Band gap, electron affinity and ionisation energy computed for films that contain tellurium

Calculated band gap, electron affinity and ionisation energy of 12 films that contain tellurium (LDA, PySCF). Structures were relaxed beforehand with PBE.

| crystal | crystal structure | film | band gap (eV) | electron affinity (eV) | ionisation energy (eV) |
|---|---|---|---|---|---|
| Li4In2Te3(111) | – | 11 Å, In at the surface | 1.619 | 3.0 | 4.6 |
| TlMo3Te3(0001) | P6_3/m | 9.2 Å | 0.197 | 4.6 | 4.8 |
| CdSnTe2(11-20) | R-3m | 8.9 Å | 0.302 | 4.5 | 4.8 |
| Pb3Te2Se(10-10) | P-3m1 | 15.8 Å | 0.552 | 4.3 | 4.8 |
| Li2Te(111) | – | 11 Å, Li at the surface | 2.990 | 1.9 | 4.9 |
| GeSn4Te4Se(11-20) | R3m | 6.6 Å | 0.498 | 4.4 | 4.9 |
| PbTe(001) | rock salt | 13.1 Å | 1.030 | 4.0 | 5.0 |
| Pb2TeS(11-20) | R-3m | 8.9 Å | 1.104 | 3.9 | 5.0 |
| Ge2SnTe3(010) | Cm | 8.6 Å | 0.672 | 4.4 | 5.0 |
| Ge2SnTe2S(010) | Cm | 4.2 Å | 1.002 | 4.1 | 5.1 |
| Hg2TeSe(11-20) | P3m1 | 9.1 Å | 0.744 | 4.7 | 5.5 |
| CdTe(110) | zinc blende | 7.0 Å | 1.481 | 4.0 | 5.5 |

The band gap ranges from 0.197 eV for TlMo3Te3(0001) to 2.990 eV for Li2Te(111). Crystals with a larger band gap mostly have a smaller electron affinity. The trend does not hold for Hg2TeSe(11-20) and GeSn4Te4Se(11-20). Hg2TeSe(11-20) has the larger band gap, 0.744 eV against 0.498 eV, but its electron affinity is larger, 4.7 eV against 4.4 eV.